Films with (110) faces: calculated electron affinity and band gap

For 16 films with (110) faces I computed the electron affinity and band gap with LDA. The calculations were carried out in CP2K, and the table summarizes the results. I took the crystal structures from earlier relaxations performed with r2SCAN.

| crystal | crystal structure | film | electron affinity (eV) | band gap (eV) |
|---|---|---|---|---|
| AlCuS2(110) | I-42d | 3.7 Å | 3.3 | 2.703 |
| RbKIBr(110) | P4/mmm | 6.9 Å | 2.1 | 3.951 |
| Cs2SiF6(110) | Fm-3m | 6.3 Å | 1.5 | 6.420 |
| ZnO(110) | zinc blende | 9.7 Å | 5.2 | 1.123 |
| MgO(110) | rock salt | 19.3 Å | 2.9 | 2.050 |
| Cs3AlF6(110) | Fm-3m | 9.8 Å | 1.9 | 4.769 |
| MgSnAs2(110) | I-42d | 4.3 Å | 4.3 | 1.270 |
| BSbO4(110) | I4_1/amd | 6.7 Å | 6.9 | 1.372 |
| AlN(110) | zinc blende | 9.3 Å | 3.1 | 2.695 |
| InAgSe2(110) | I-42d | 6.4 Å | 4.5 | 1.306 |
| ZnS(110) | zinc blende | 5.7 Å | 3.7 | 2.367 |
| ZnSiP2(110) | I-42d | 5.7 Å | 5.4 | 0.270 |
| SiGe(110) | Imm2 | 3.4 Å, H-capped | 2.9 | 1.848 |
| Na3BrCl2(110) | I4/mmm | 5.7 Å | 2.4 | 4.622 |
| YScInN3(110) | I4mm | 4.7 Å | 3.4 | 0.582 |
| ZrO2(110) | I4_1/amd | 4.2 Å | 3.0 | 2.655 |

Crystals with a larger band gap tend to have a smaller electron affinity, although the trend is not strict. This does not hold for BSbO4(110) and YScInN3(110). Although BSbO4(110) has the larger band gap (1.372 eV against 0.582 eV), its electron affinity (6.9 eV) is larger than that of YScInN3(110) (3.4 eV). Of the crystals in the table, Cs2SiF6(110) has the largest band gap, 6.420 eV, and ZnSiP2(110) has the smallest, 0.270 eV. The 3 crystals that contain zinc have a mean band gap of 1.253 eV, compared with 2.788 eV for the remaining ones.